For 10 crystals that contain antimony, the density and minimum optical phonon frequency given here were calculated with LDA, using SIESTA 5.4.2.

```
crystal                density (g/cm³)  min. optical phonon at Γ (cm⁻¹)
Li3Sb (P4/mmm)                     3.4                           220.01
Ca2SbI (P3m1)                      3.8                            55.20
MgZnSbI (P3m1)                     4.4                            19.01
B2SbN (P-6m2)                      4.5                          -358.07
NbSbS4 (P-6m2)                     4.9                            28.79
GaIn2Sb2As (Imm2)                  5.7                            37.38
Pb3Sb (Pm)                        10.5                            12.53
PtSb2 (P-3m1)                     10.6                           115.71
MnPtSb (half-Heusler)             10.8                           175.20
ZrIrSb (half-Heusler)             10.9                           181.70
```

ZrIrSb shows the highest density in the table (10.9 g/cm³), while the lowest belongs to Li3Sb (3.4 g/cm³). In this table, the minimum optical phonon frequency and the density show no clear relation to each other. In the table of phonon frequencies, a negative value stands for an imaginary frequency. It indicates that the structure is not stable in this form.